## Computed values: lattice thermal conductivity at 300 K and longitudinal speed of sound of crystals that contain arsenic

UPET 0.3.1 was used with PET-MAD-S 1.6 to calculate the lattice thermal conductivity at 300 K and longitudinal speed of sound of 7 crystals that contain arsenic. The table gives the results. Unlike the other columns, the mean atomic mass is fixed by the formula. It was not calculated.

| crystal | lattice thermal conductivity at 300 K (W/(m K)) | longitudinal speed of sound (km/s) | mean atomic mass (u) |
|---|---|---|---|
| Al4AsP3 (R3m) | 59.8 | 7.11 | 34.5 |
| Al3AsP2 (I-4m2) | 56.5 | 6.90 | 36.3 |
| RuAs2 (Pnnm) | 32.3 | 6.05 | 83.6 |
| Al6SbAs3P2 (P3m1) | 32.6 | 5.93 | 47.5 |
| Al2Ga2InAs5 (Imm2) | 19.6 | 4.87 | 68.3 |
| AlInAs2 (R3m) | 24.3 | 4.68 | 72.9 |
| In7Sb6As (R3m) | 10.8 | 3.63 | 114.9 |

The longitudinal speed of sound tends to follow the lattice thermal conductivity at 300 K. It is mostly higher where the lattice thermal conductivity at 300 K is higher. Check Al6SbAs3P2 and RuAs2 for yourself. Al6SbAs3P2 has the higher lattice thermal conductivity at 300 K (32.6 W/(m K), against 32.3 W/(m K) for RuAs2), yet its longitudinal speed of sound (5.93 km/s) is lower than that of RuAs2 (6.05 km/s). The longitudinal speed of sound ranges from 3.63 km/s for In7Sb6As to 7.11 km/s for Al4AsP3.